Computed minimum direct gaps for crystals of space group I4_1/amd

Calculations with GPAW at the HSE06@PBE level yielded the minimum direct gaps reported below for 13 crystals of space group I4_1/amd. The geometries were taken from earlier relaxations performed with PBEsol. The mean atomic mass given in the table follows from the composition alone and does not depend on the calculations.

| crystal | mean atomic mass (u) | minimum direct gap (eV) |
|---|---|---|
| Li3BN2 | 9.94 | 4.50 |
| LiAlO2 | 16.48 | 8.21 |
| LiGaO2 | 27.17 | 5.35 |
| ZrCO4 | 27.87 | 6.78 |
| YPO4 | 30.65 | 8.09 |
| LiYO2 | 31.96 | 6.08 |
| SnSiO4 | 35.13 | 4.16 |
| YAlN2 | 35.98 | 2.30 |
| LiInO2 | 38.44 | 4.06 |
| SiGe2 | 57.78 | 1.02 |
| TaInO4 | 59.96 | 4.48 |
| LiBiO2 | 61.98 | 1.08 |
| BaAg2O2 | 77.01 | 3.11 |

- The mean atomic mass tends to decrease as the minimum direct gap increases, so that crystals whose minimum direct gap is larger mostly show a lower mean atomic mass.
- Not all pairs follow the trend. For YPO4, the minimum direct gap is larger than for Li3BN2 (8.09 eV against 4.50 eV), while the mean atomic mass of YPO4 (30.65 u) is higher than that of Li3BN2 (9.94 u).
- Replacing one element by its heavier group neighbour lowers the minimum direct gap at each step of the series LiAlO2 8.21 eV, LiGaO2 5.35 eV, LiInO2 4.06 eV.